**Crystals that contain selenium: density and band gap**

Listed below are 8 crystals that contain selenium with their density and band gap, as obtained from LDA+U calculations in the unnamed code. The mean atomic mass listed in the table follows from the formula of each crystal rather than from the computed results.

| crystal | mean atomic mass (u) | density (g/cm³) | band gap (eV) |
|---|---|---|---|
| Mg2SeS (P3m1) | 39.91 | 2.82 | 2.8 |
| CsLiMoSe4 (F-43m) | 78.81 | 3.02 | 1.0 |
| Mg4Se3S (R3m) | 45.77 | 3.11 | 2.6 |
| Zn2SeS (P3m1) | 60.45 | 4.95 | 1.6 |
| TiSe2 (P4_2/mnm) | 68.60 | 5.16 | 0.0 |
| Zn4Se3S (R3m) | 66.31 | 5.25 | 1.4 |
| Cd2SeS (P3m1) | 83.96 | 5.48 | 0.6 |
| Cd4Se3S (R3m) | 89.83 | 5.68 | 0.4 |

The band gap and the mean atomic mass largely run in opposite directions: the higher the mean atomic mass, the smaller the band gap in most cases. An exception to this tendency is Cd2SeS: its mean atomic mass is higher than that of TiSe2 (83.96 u against 68.60 u), yet its band gap is larger (0.6 eV against 0.0 eV). Of all entries, Mg2SeS has the largest band gap, at 2.8 eV, and TiSe2 the smallest, at 0.0 eV.